Using CP2K at the LDA level, the gap between filled and empty levels and outward shift of the neighbours were obtained for 19 selenium vacancies. They are listed below.

```json
[
  {"crystal": "Pb4Te3Se", "crystal structure": "R-3m", "defect": "Se vacancy, cell of 31 atoms", "gap between filled and empty levels (eV)": 0.00, "mean outward shift of neighbours (Å)": -0.08},
  {"crystal": "BiSbTeSe2", "crystal structure": "–", "defect": "Se vacancy (next to 1 Bi and 2 Sb), sheet, cell of 19 atoms", "gap between filled and empty levels (eV)": 0.34, "mean outward shift of neighbours (Å)": -0.03},
  {"crystal": "Mo2TeSe3", "crystal structure": "P3m1", "defect": "Se vacancy (site 3 of 3), cell of 23 atoms", "gap between filled and empty levels (eV)": 0.00, "mean outward shift of neighbours (Å)": -0.03},
  {"crystal": "ZrSe2", "crystal structure": "CdI2 type", "defect": "Se vacancy, cell of 26 atoms", "gap between filled and empty levels (eV)": 0.00, "mean outward shift of neighbours (Å)": 0.29},
  {"crystal": "SnSe", "crystal structure": "rock salt", "defect": "Se vacancy, cell of 31 atoms", "gap between filled and empty levels (eV)": 0.00, "mean outward shift of neighbours (Å)": -0.17},
  {"crystal": "CdHgTeSe", "crystal structure": "Pmm2", "defect": "Se vacancy, cell of 31 atoms", "gap between filled and empty levels (eV)": 0.57, "mean outward shift of neighbours (Å)": -0.14},
  {"crystal": "Ga3InSe3S", "crystal structure": "P3m1", "defect": "Se vacancy (site 1 of 3), cell of 31 atoms", "gap between filled and empty levels (eV)": 0.41, "mean outward shift of neighbours (Å)": -0.27},
  {"crystal": "InSe", "crystal structure": "R3m", "defect": "Se vacancy (site 1 of 2), cell of 27 atoms", "gap between filled and empty levels (eV)": 0.56, "mean outward shift of neighbours (Å)": -0.33},
  {"crystal": "Sb2Te2Se", "crystal structure": "R-3m", "defect": "Se vacancy, cell of 34 atoms", "gap between filled and empty levels (eV)": 0.00, "mean outward shift of neighbours (Å)": -0.08},
  {"crystal": "MoTeSe", "crystal structure": "P-6m2", "defect": "Se vacancy, cell of 23 atoms", "gap between filled and empty levels (eV)": 0.00, "mean outward shift of neighbours (Å)": -0.01},
  {"crystal": "GaIn3Se3S", "crystal structure": "P3m1", "defect": "Se vacancy (site 1 of 3), cell of 31 atoms", "gap between filled and empty levels (eV)": 0.44, "mean outward shift of neighbours (Å)": -0.27},
  {"crystal": "BiSb3Se6", "crystal structure": "–", "defect": "Se vacancy (site 1 of 6), sheet, cell of 19 atoms", "gap between filled and empty levels (eV)": 0.35, "mean outward shift of neighbours (Å)": -0.06},
  {"crystal": "Ga3InSe4", "crystal structure": "P3m1", "defect": "Se vacancy (site 2 of 4), cell of 31 atoms", "gap between filled and empty levels (eV)": 0.25, "mean outward shift of neighbours (Å)": -0.12},
  {"crystal": "Bi3TeSe2", "crystal structure": "P3m1", "defect": "Se vacancy (site 3 of 4), cell of 35 atoms", "gap between filled and empty levels (eV)": 0.14, "mean outward shift of neighbours (Å)": -0.10},
  {"crystal": "Cd3Hg3Te4Se2", "crystal structure": "Cm", "defect": "Se vacancy (site 1 of 2), cell of 23 atoms", "gap between filled and empty levels (eV)": 0.35, "mean outward shift of neighbours (Å)": -0.08},
  {"crystal": "Ge3TeSeS", "crystal structure": "Cm", "defect": "Se vacancy, cell of 23 atoms", "gap between filled and empty levels (eV)": 0.19, "mean outward shift of neighbours (Å)": -0.23},
  {"crystal": "Zn3SeS2", "crystal structure": "P3m1", "defect": "Se vacancy (site 2 of 2), cell of 35 atoms", "gap between filled and empty levels (eV)": 1.35, "mean outward shift of neighbours (Å)": -0.46},
  {"crystal": "SnSe2", "crystal structure": "P6_3mc", "defect": "Se vacancy (site 1 of 2), −3% biaxial strain in the (0001) plane, cell of 23 atoms", "gap between filled and empty levels (eV)": 0.00, "mean outward shift of neighbours (Å)": 0.03},
  {"crystal": "Pb2TeSe", "crystal structure": "R-3m", "defect": "Se vacancy, cell of 27 atoms", "gap between filled and empty levels (eV)": 0.22, "mean outward shift of neighbours (Å)": -0.09}
]
```

The largest outward shift of the neighbours belongs to the Se vacancy in ZrSe2 (0.29 Å) and the smallest to the Se vacancy in Zn3SeS2 (−0.46 Å). The gap between filled and empty levels tends to fall as the outward shift of the neighbours rises. The tendency does not hold for the Se vacancy in BiSbTeSe2 and the Se vacancy in SnSe. Although the Se vacancy in BiSbTeSe2 has the larger outward shift of the neighbours of the two (−0.03 Å, −0.17 Å), its gap between filled and empty levels of 0.34 eV is larger than the 0.00 eV of the Se vacancy in SnSe. Splitting the table, the 4 crystals that contain sulfur average −0.31 Å in outward shift of the neighbours, while the others average −0.07 Å.